## Calculated density and Fermi velocity of crystals of space group F-43m

For each of 6 crystals of space group F-43m, the density and Fermi velocity were calculated using PBE+rVV10L as implemented in VASP, and the results are collected in the following table.

```
crystal	density (g/cm³)	mean Fermi velocity (×10⁵ m/s)
TaCoNiRu	12.3	1.62
HfVMnOs	13.5	3.79
CoNiCuRu	9.7	1.59
HfCoNiRu	11.7	1.91
TiCoNiRu	8.6	1.55
ZrVMnOs	10.9	3.72
```

The values of density span the interval between 8.6 g/cm³, for TiCoNiRu, and 13.5 g/cm³, for HfVMnOs. The density and the Fermi velocity are positively correlated in this set, in that a higher density usually goes together with a higher Fermi velocity. TaCoNiRu and ZrVMnOs depart from this trend: TaCoNiRu has the higher density (12.3 g/cm³ against 10.9 g/cm³), yet its Fermi velocity is lower (1.62 ×10⁵ m/s against 3.72 ×10⁵ m/s).